For 14 crystals of three elements, the table gives the volume per atom and density as calculated with r2SCAN+D3(BJ) in the unnamed plane-wave code.

<table>
<tr><th>crystal</th><th>structure</th><th>volume per atom (Å³)</th><th>density (g/cm³)</th></tr>
<tr><td>Zn2SiO4</td><td>Pbam</td><td>8.993</td><td>5.9</td></tr>
<tr><td>H11C16N3</td><td>P-1</td><td>9.515</td><td>1.4</td></tr>
<tr><td>Ti2AlO5</td><td>Cmcm</td><td>10.682</td><td>3.9</td></tr>
<tr><td>Lu4Ti3O12</td><td>R-3</td><td>10.943</td><td>8.3</td></tr>
<tr><td>Hf3CN2</td><td>P-3m1</td><td>11.805</td><td>13.5</td></tr>
<tr><td>Al2Si4O11</td><td>P-1</td><td>12.794</td><td>2.6</td></tr>
<tr><td>Al2PN</td><td>P-4m2</td><td>14.632</td><td>2.8</td></tr>
<tr><td>SiGeO4</td><td>P6_3mc</td><td>18.639</td><td>2.4</td></tr>
<tr><td>As3PS6</td><td>Pm</td><td>21.927</td><td>3.4</td></tr>
<tr><td>Ge3As2P</td><td>C2/m</td><td>22.697</td><td>4.9</td></tr>
<tr><td>Ga4Se3S</td><td>Pm</td><td>23.809</td><td>4.8</td></tr>
<tr><td>NbSi2Bi</td><td>P6_3mc</td><td>26.347</td><td>5.6</td></tr>
<tr><td>Bi2TeSe2</td><td>C2/m</td><td>31.089</td><td>7.5</td></tr>
<tr><td>CsNaSe</td><td>half-Heusler</td><td>39.604</td><td>3.3</td></tr>
</table>

No crystal in the table exceeds the volume per atom of CsNaSe (39.604 Å³), and none falls below that of Zn2SiO4 (8.993 Å³). The density does not follow the volume per atom in any clear way here. The relation used here is density = 1.6605 × mean atomic mass / volume per atom, with mass in u, volume in Å³ and density in g/cm³. Among the crystals, 3 contain selenium. Their mean volume per atom is 31.501 Å³, that of the others 15.361 Å³.